Here are 11 crystals of space group P3m1 that contain antimony. We calculated their density, formation energy and volume per atom with PBEsol, using VASP 6.6.1. The mean atomic mass is here for reference. It's fixed by the formula, not computed.

```
crystal,density (g/cm³),formation energy (eV/atom),volume per atom (Å³),mean atomic mass (u)
Al3SbPN,3.626,-0.2835,18.9,41
GaBSbP3,4.250,0.0960,19.2,49
GaSbN2,5.771,0.1225,15.8,55
Ga4SbN3,6.138,-0.3433,15.0,55
InB5Sb4N2,5.951,0.4576,15.9,57
Ga4In2Sb4AsP,5.449,-0.1472,28.0,92
AlGa7Sb8,5.396,-0.1058,28.6,93
Al2In4Sb5P,5.125,-0.0593,31.1,96
BaSiSb2,4.995,0.0452,34.0,102
Ga2In4Sb5As,5.631,-0.0819,31.5,107
YbMn2BiSb,8.313,-0.1412,24.5,123
```

The volume per atom runs from 15.0 Å³ for Ga4SbN3 up to 34.0 Å³ for BaSiSb2. Now compare the mean atomic mass with the volume per atom. A higher mean atomic mass mostly comes with a larger volume per atom. But look at YbMn2BiSb and Al2In4Sb5P. YbMn2BiSb has the higher mean atomic mass, 123 u against 96 u. Yet its volume per atom is smaller: 24.5 Å³ against 31.1 Å³. Average the volume per atom over the 4 crystals that contain nitrogen. You get 16.4 Å³. Over the rest, 28.1 Å³.